Computed band gaps for crystals that contain germanium

This table collects r2SCAN+rVV10 results for the band gaps of 10 crystals that contain germanium. I performed the calculations with VASP. For the crystal structures, I relied on a prior relaxation performed with PBE+D3(BJ). The mean atomic mass in the table is not a result of the calculations but follows directly from each formula.

<table>
<tr><th>crystal</th><th>mean atomic mass (u)</th><th>band gap (eV)</th></tr>
<tr><td>NaGeI3 (P2_1/m)</td><td>95.26</td><td>2.00</td></tr>
<tr><td>ZrHfGe2O8 (Pmm2)</td><td>45.25</td><td>1.55</td></tr>
<tr><td>GeS2 (P4_2/nmc)</td><td>45.58</td><td>1.45</td></tr>
<tr><td>LaYGeI2 (R3m)</td><td>110.85</td><td>0.47</td></tr>
<tr><td>GeSn3Se8 (P-3m1)</td><td>88.38</td><td>0.30</td></tr>
<tr><td>GeSnAs2 (R3m)</td><td>85.30</td><td>0.00</td></tr>
<tr><td>ZnGeN2 (P-6m2)</td><td>41.51</td><td>0.00</td></tr>
<tr><td>GeSnSe4 (P-3m1)</td><td>84.54</td><td>0.00</td></tr>
<tr><td>GeTe2 (P4_2/nmc)</td><td>109.28</td><td>0.00</td></tr>
<tr><td>GePbAs2 (R3m)</td><td>107.42</td><td>0.00</td></tr>
</table>

The mean atomic mass does not follow the band gap in any clear way here. The 3 crystals that contain tin have a mean band gap of 0.10 eV, against 0.78 eV for the rest.